Calculated values of gap between filled and empty levels and maximum atomic spin moment for silicon vacancies

For 11 silicon vacancies, the gap between filled and empty levels and maximum atomic spin moment were calculated with PBEsol using the unnamed code. The results are tabulated below.

| crystal | crystal structure | defect | gap between filled and empty levels (eV) | max. spin moment of an atom (μB) |
|---|---|---|---|---|
| LuScSi2O7 | C2 | Si vacancy, cell of 32 atoms | 0.12 | 0.90 |
| MgZnSi2N4 | Pc | Si vacancy (site 1 of 2), cell of 31 atoms | 0.00 | 0.52 |
| MgSiO3 | R3c | Si vacancy, cell of 39 atoms | 0.00 | 0.37 |
| Ge2SiN4 | Cc | Si vacancy, cell of 27 atoms | 0.00 | 0.48 |
| SiO2 | P4_12_12 | Si vacancy, cell of 23 atoms | 0.90 | 0.72 |
| ZnSiO3 | Cm | Si vacancy (5-fold site), cell of 29 atoms | 0.00 | 0.50 |
| Si3GeO8 | C2 | Si vacancy (site 2 of 2), cell of 23 atoms | 0.83 | 0.72 |
| MgZnSiO4 | Imma | Si vacancy, cell of 27 atoms | 0.00 | 0.37 |
| HfSiO4 | F-43m | Si vacancy, cell of 23 atoms | 0.26 | 1.03 |
| Th2SiGeO8 | I-4m2 | Si vacancy, cell of 47 atoms | 0.05 | 0.78 |
| Si4SnC5 | Cm | Si vacancy (site 4 of 4), cell of 29 atoms | 0.00 | 0.35 |

A larger gap between filled and empty levels tended to go with a larger maximum atomic spin moment. The Si vacancy in SiO2 (gap between filled and empty levels 0.90 eV, maximum atomic spin moment 0.72 μB) and the Si vacancy in LuScSi2O7 (gap between filled and empty levels 0.12 eV, maximum atomic spin moment 0.90 μB) did not fit: the crystal with the larger gap between filled and empty levels had the smaller maximum atomic spin moment. The maximum atomic spin moment was largest for the Si vacancy in HfSiO4, with 1.03 μB, and smallest for the Si vacancy in Si4SnC5, with 0.35 μB. For the 3 entries that contain magnesium, the mean maximum atomic spin moment came to 0.42 μB. For the others it came to 0.69 μB.